Calculated bulk modulus, density and minimum optical phonon frequency for crystals that contain rhodium

Listed here are 19 crystals that contain rhodium and their bulk modulus, density and minimum optical phonon frequency, each value calculated by SevenNet with SevenNet-l3i5.

```
crystal,bulk modulus (GPa),density (g/cm³),min. optical phonon at Γ (cm⁻¹)
Co2RhIr (P3m1),275,13.40,83.7
Co3RhRu4 (Pmm2),255,10.98,66.9
TiRh7 (Fm-3m),251,11.16,46.3
NbNi2Rh (P4/mmm),229,9.66,103.2
Al8CoRh2IrRu4 (Cmmm),217,8.28,86.3
Co4Ni2Rh (R3m),217,9.41,57.0
CrPd3Rh5 (Imm2),209,11.28,82.8
Ti2Al5Co2Rh5 (P4mm),202,7.59,50.3
Cu2PtRh (R3m),195,12.91,65.0
Al8CoCuRh2Ru4 (Cmmm),189,7.35,98.6
AlCuRh2 (P4/mmm),180,9.21,113.1
Al4CoNi2Rh (Pmmm),171,6.42,97.2
Al3Ni2Rh (P-3m1),165,6.59,106.2
MnAl4NiRh2 (Cmmm),156,6.70,83.4
Al4CoCu2Rh (P4/mmm),154,6.38,18.3
Al3NiRh (P3m1),151,5.45,173.8
Al7Co4Rh (Pmmm),136,4.88,-38.9
Al4CuRh (I422),120,5.00,115.7
Rh3Si2Se2 (R-3m),119,8.02,-124.4
```

Crystals with a higher bulk modulus mostly have a higher density, with some exceptions. Al4CoNi2Rh and Rh3Si2Se2 go against this: Al4CoNi2Rh has the higher bulk modulus (171 GPa against 119 GPa) but the lower density (6.42 g/cm³ against 8.02 g/cm³). Bulk modulus spans from 119 GPa for Rh3Si2Se2 to 275 GPa for Co2RhIr. The 11 crystals that contain aluminium have a mean bulk modulus of 167 GPa, the rest 219 GPa. Phonon frequencies below zero denote imaginary modes and show that this form of the structure is unstable. Calculations like these say nothing on whether all the crystals can be made. Some of them exist only on paper.